The 17 crystals that contain magnesium in the table come with their longitudinal speed of sound, density and elastic constant C12. These are LDA results from VASP.

```
crystal	longitudinal speed of sound (km/s)	density (g/cm³)	C12 (GPa)
MgHf2ZnO6 (R3)	5.7	8.1	170
MgTiO3 (R-3)	8.9	4.0	161
Mg2CdO3 (P-3m1)	7.1	5.7	100
Ca2MgO3 (P-3m1)	8.5	3.6	88
MgBe2N2 (P-3m1)	11.9	3.2	76
MgNiSb (half-Heusler)	5.1	6.4	65
MgS (wurtzite)	6.4	2.1	54
MgH2 (rutile)	8.2	1.5	45
Mg5SeS4 (I4/mmm)	7.0	3.1	45
Mg3ZnSe4 (P3m1)	4.5	3.9	45
Mg2CdHg2S5 (I-4m2)	4.1	5.1	44
Mg3ZnSe4 (P4/mmm)	5.3	4.9	43
MgHgSe2 (P-4m2)	3.5	5.9	36
MgTe (zinc blende)	3.8	3.9	34
MgZnTe2 (R3m)	3.8	4.8	33
MgSn2Br6 (P-31m)	3.4	4.6	29
Mg2CdHg2Te5 (I-4m2)	3.2	6.0	27
```

The longitudinal speed of sound ranges from 3.2 km/s for Mg2CdHg2Te5 to 11.9 km/s for MgBe2N2. Where the elastic constant C12 is higher, the longitudinal speed of sound is usually higher too.

The tendency does not hold for MgHf2ZnO6 compared with MgBe2N2. MgHf2ZnO6 has the higher elastic constant C12, 170 GPa against 76 GPa. Its longitudinal speed of sound of 5.7 km/s is still lower than the 11.9 km/s of MgBe2N2. The mean longitudinal speed of sound is 3.6 km/s for the 3 crystals that contain tellurium. It is 6.4 km/s for all other entries.

Whether each of these crystals can be made is an open question here. These calculations do not answer it. Some have never been made.